# Distance to the site's neighbours and density of states near the Fermi level of point defects in crystals that contain titanium

For 10 point defects in crystals that contain titanium, the distance to the site's neighbours and density of states near the Fermi level were calculated with PBE+D3(BJ), using VASP, and the results are collected in the following table.

```
crystal      crystal structure                                                               defect  mean distance to neighbours (Å)  DOS within 0.4 eV of the Fermi level (states/eV per atom)
TiMoSe4                  P-6m2                                           In-doped, cell of 24 atoms                            2.710                                                      0.607
TiSnTe4                   P3m1                                           Ga-doped, cell of 24 atoms                            2.800                                                      0.582
TiPd4Te6Se4               P3m1                                                              16.7% I                            2.838                                                      0.562
LiTi3S6                  P-3m1                                            P-doped, cell of 30 atoms                            2.441                                                      0.386
Ti2Sn2Te3S5                 Pm                                                               20% Cl                            2.767                                                      0.355
HfTiSe4                  P-3m1                                            V-doped, cell of 24 atoms                            2.538                                                      0.318
TiSe2                CdI2 type                                                              5.56% P                            2.420                                                      0.305
TiMoSe3S                  P3m1                                            P-doped, cell of 24 atoms                            2.416                                                      0.298
ZrTiSe4                   P2/m  Bi-doped, +2.4% biaxial strain in the (100) plane, cell of 24 atoms                            2.860                                                      0.221
HfTiSn2S8                   Cm                                           Bi-doped, cell of 24 atoms                            2.681                                                      0.182
```

The density of states near the Fermi level does not follow the distance to the site's neighbours in any evident way here. Of the crystals listed, Bi-doped ZrTiSe4 has the largest distance to the site's neighbours, 2.860 Å, and P-doped TiMoSe3S the smallest, 2.416 Å.